For this exercise I calculated the mean nearest-neighbour distance and density of 20 crystals that contain copper with SevenNet-0, running SevenNet, and collected the results in the table below. Only the mean atomic mass is not a calculated result here. The formula determines it.

```
crystal              mean nearest-neighbour distance (Å)  density (g/cm³)  mean atomic mass (u)
TiTaCu2 (P-6m2)                                   2.7183            9.670                    89
CuPdSn2 (Pnnm)                                    2.6951            8.427                   102
NiCu5Sn2 (Pmm2)                                   2.6230            9.052                    77
CoCuMo2 (P4/mmm)                                  2.6076            9.939                    79
Zn2AlCuTe4 (Aem2)                                 2.6049            5.273                    91
CaZn2Cu3 (Cmmm)                                   2.6043            6.197                    60
Al5Ni3CuIr (P4mm)                                 2.5151            7.373                    57
Al2CoCu (Heusler)                                 2.5130            5.995                    44
Ni3Cu5 (P2/m)                                     2.5006            8.976                    62
Co3Cu (P-6m2)                                     2.4907            9.009                    60
MnCu2SnSe4 (I-42m)                                2.4713            5.279                    77
GaCdCuS3 (Cm)                                     2.3379            4.447                    57
BaLa2Cu2O6 (I4/mmm)                               2.1534            6.694                    58
InCuSnO4 (Imma)                                   2.0736            6.429                    52
Cu2AgF4 (Cmmm)                                    2.0433            5.157                    44
NaCuO (I4/mmm)                                    2.0250            3.658                    34
Na2CuAgO4 (Amm2)                                  2.0097            3.906                    35
AlCuO2 (I-42d)                                    1.8788            4.455                    31
Cu4SO (P-43m)                                     1.8773            5.356                    50
CuAg2Se3C3N3 (Cm)                                 1.5756            3.420                    50
```

No crystal in the table has a density above that of CoCuMo2 (9.939 g/cm³) or below that of CuAg2Se3C3N3 (3.420 g/cm³). Crystals with a larger mean nearest-neighbour distance mostly have a higher density as well. Among the exceptions I count Zn2AlCuTe4 and BaLa2Cu2O6. Here the crystal with the larger mean nearest-neighbour distance, Zn2AlCuTe4 (2.6049 Å against 2.1534 Å), has the lower density (5.273 g/cm³ against 6.694 g/cm³). Among the 3 crystals that contain silver, the density averages 4.161 g/cm³. The remaining crystals average 6.837 g/cm³.

These results do not show that every crystal here can be made, and a few exist only on paper.